Summary of maximum shift of a host atom, outward shift of the neighbours and maximum gap near the Fermi level for point defects in crystals that contain lead

This memo reports the maximum shift of a host atom, outward shift of the neighbours and maximum gap near the Fermi level of 10 point defects in crystals that contain lead. All values were calculated with r2SCAN using VASP 6.6.1.

```json
[
  {"crystal": "CdPb4Te4S", "crystal structure": "R3m", "defect": "Te-on-Pb antisite (site 2 of 4), cell of 30 atoms", "max. shift of a host atom (Å)": 0.6, "mean outward shift of neighbours (Å)": -0.012, "max. gap near the Fermi level (eV)": 0.6},
  {"crystal": "Pb2TeSe", "crystal structure": "Cm", "defect": "Pb vacancy (site 6 of 6), cell of 23 atoms", "max. shift of a host atom (Å)": 0.3, "mean outward shift of neighbours (Å)": 0.037, "max. gap near the Fermi level (eV)": 1.0},
  {"crystal": "SnPb4TeSe4", "crystal structure": "R3m", "defect": "Se-on-Pb antisite (site 3 of 4), cell of 30 atoms", "max. shift of a host atom (Å)": 0.2, "mean outward shift of neighbours (Å)": 0.053, "max. gap near the Fermi level (eV)": 0.4},
  {"crystal": "Pb3SeS2", "crystal structure": "P-3m1", "defect": "Pb-on-Se antisite, cell of 36 atoms", "max. shift of a host atom (Å)": 0.1, "mean outward shift of neighbours (Å)": 0.068, "max. gap near the Fermi level (eV)": 0.2},
  {"crystal": "Mg2Pb2Se3S", "crystal structure": "Cm", "defect": "S vacancy (next to 3 Mg and 3 Pb), cell of 31 atoms", "max. shift of a host atom (Å)": 0.6, "mean outward shift of neighbours (Å)": 0.089, "max. gap near the Fermi level (eV)": 0.7},
  {"crystal": "CdPb3Se3S", "crystal structure": "R3m", "defect": "Pb-on-Cd antisite, cell of 32 atoms", "max. shift of a host atom (Å)": 0.1, "mean outward shift of neighbours (Å)": 0.125, "max. gap near the Fermi level (eV)": 0.6},
  {"crystal": "NbAlPb2O6", "crystal structure": "P4/mmm", "defect": "Pb-on-Al antisite, cell of 40 atoms", "max. shift of a host atom (Å)": 0.2, "mean outward shift of neighbours (Å)": 0.147, "max. gap near the Fermi level (eV)": 1.6},
  {"crystal": "Al2SnPbO6", "crystal structure": "R3", "defect": "Al vacancy (site 2 of 2), cell of 39 atoms", "max. shift of a host atom (Å)": 0.5, "mean outward shift of neighbours (Å)": 0.213, "max. gap near the Fermi level (eV)": 1.2},
  {"crystal": "PbHBrO", "crystal structure": "Pnma", "defect": "Pb vacancy, cell of 31 atoms", "max. shift of a host atom (Å)": 1.0, "mean outward shift of neighbours (Å)": 0.247, "max. gap near the Fermi level (eV)": 3.2},
  {"crystal": "PbBi2Se4", "crystal structure": "–", "defect": "Bi vacancy, sheet, cell of 27 atoms", "max. shift of a host atom (Å)": 1.0, "mean outward shift of neighbours (Å)": 0.289, "max. gap near the Fermi level (eV)": 1.2}
]
```

Of the crystals in the table, the Bi vacancy in PbBi2Se4 has the largest outward shift of the neighbours, at 0.289 Å, and the Te-on-Pb antisite in CdPb4Te4S has the smallest, at -0.012 Å. A tendency is apparent: where the maximum gap near the Fermi level is larger, the outward shift of the neighbours is usually larger as well. This does not hold for the Te-on-Pb antisite in CdPb4Te4S and the Pb-on-Se antisite in Pb3SeS2. The maximum gap near the Fermi level is 0.6 eV for the Te-on-Pb antisite in CdPb4Te4S and 0.2 eV for the Pb-on-Se antisite in Pb3SeS2, whereas the outward shift of the neighbours is -0.012 Å for the Te-on-Pb antisite in CdPb4Te4S and 0.068 Å for the Pb-on-Se antisite in Pb3SeS2, so that the outward shift of the neighbours of the Te-on-Pb antisite in CdPb4Te4S is smaller. A second exception is given by the Pb vacancy in Pb2TeSe and the Pb-on-Cd antisite in CdPb3Se3S. Of the two, the larger maximum gap near the Fermi level belongs to the Pb vacancy in Pb2TeSe (1.0 eV, against 0.6 eV for the Pb-on-Cd antisite in CdPb3Se3S), while its outward shift of the neighbours of 0.037 Å is nonetheless smaller than the 0.125 Å of the Pb-on-Cd antisite in CdPb3Se3S. For the 3 crystals in the table that contain tellurium, the mean outward shift of the neighbours amounts to 0.026 Å. The remaining crystals average 0.168 Å.